Here we have 10 films with (100) faces. For each one the table gives the mean nearest-neighbour distance, band gap and surface energy. These are calculated values, from HSE06 runs in the unnamed code.

| crystal | crystal structure | film | mean nearest-neighbour distance (Å) | band gap (eV) | surface energy (J/m²) |
|---|---|---|---|---|---|
| Cu2GeSe2S(100) | Cmc2_1 | 17.3 Å | 2.301 | 1.4 | 0.13 |
| Ag3PSe4(100) | Pmn2_1 | 7.8 Å | 2.357 | 2.4 | 0.18 |
| Cd4HgTe4Se(100) | Imm2 | 6.8 Å | 2.727 | 2.0 | 0.24 |
| AlAgHg2S4(100) | I-42m | 11.5 Å | 2.330 | 2.2 | 0.34 |
| Ba2HfSe4(100) | I4/mmm | 10.2 Å | 2.767 | 2.0 | 0.34 |
| SrO2(100) | Cmcm | 12.9 Å | 1.806 | 3.9 | 0.39 |
| ZnP2(100) | Pna2_1 | 4.6 Å | 2.224 | 2.3 | 0.53 |
| BeAg2SnS4(100) | I-4 | 5.6 Å | 2.203 | 2.9 | 0.56 |
| LaBiTeO2(100) | I4mm | 8.1 Å | 2.370 | 2.1 | 0.69 |
| HfO2(100) | P2_1/c | 10.0 Å | 2.029 | 5.3 | 1.81 |

The mean nearest-neighbour distance and the band gap tend to move in opposite directions in this table. A crystal with a larger mean nearest-neighbour distance will most often have a smaller band gap. A few may break the pattern. The trend does not hold for every pair. Compare LaBiTeO2(100) with Cu2GeSe2S(100). The mean nearest-neighbour distance of LaBiTeO2(100) is 2.370 Å, that of Cu2GeSe2S(100) is 2.301 Å. But the band gap of LaBiTeO2(100) is larger, at 2.1 eV against 1.4 eV. Start with the extremes. Ba2HfSe4(100) has the largest mean nearest-neighbour distance in the table, at 2.767 Å. SrO2(100) has the smallest, at 1.806 Å.